**Calculated minimum direct gaps of crystals of three elements**

This table gives the minimum direct gaps of 15 crystals of three elements. The figures were calculated, using r2SCAN+D3(BJ)-ATM within the unnamed code. The crystal structures had been relaxed beforehand with a different method, PBEsol. Bear in mind that the mean atomic mass is a property of the formula alone and not an output of the calculations.

```
crystal            mean atomic mass (u)  minimum direct gap (eV)
Cs2SnI6 (Fm-3m)                     127                     0.23
Ag2AuBr3 (P-3m1)                    109                     0.66
Ag2AuCl3 (P-3m1)                     87                     0.78
K5Ba2Sb3 (I4/mmm)                    84                     0.98
TaInN2 (P3m1)                        81                     0.39
RuWO4 (P-42_1m)                      58                     0.23
Hf3CO8 (R3m)                         56                     4.01
Na2Ag3Cl5 (C2/m)                     55                     2.46
GaInN2 (Cm)                          53                     0.83
La2Ti2O7 (Cmc2_1)                    44                     3.39
Sc3InN4 (R-3m)                       38                     2.06
SnSiO4 (P-42_1m)                     35                     2.80
Ca2VN3 (C2/c)                        29                     2.13
Sc3AlN4 (R-3m)                       27                     1.91
Ti3CO8 (R3m)                         24                     3.21
```

As a general trend, a crystal with a higher mean atomic mass tends to have a smaller minimum direct gap. Compare Hf3CO8 with Sc3AlN4. The mean atomic mass is 56 u for Hf3CO8 and 27 u for Sc3AlN4, so Hf3CO8 has the higher mean atomic mass, but its minimum direct gap is larger: 4.01 eV against 1.91 eV. Of the crystals in the table, 5 contain oxygen. Their minimum direct gap averages 2.73 eV, against 1.24 eV for the others.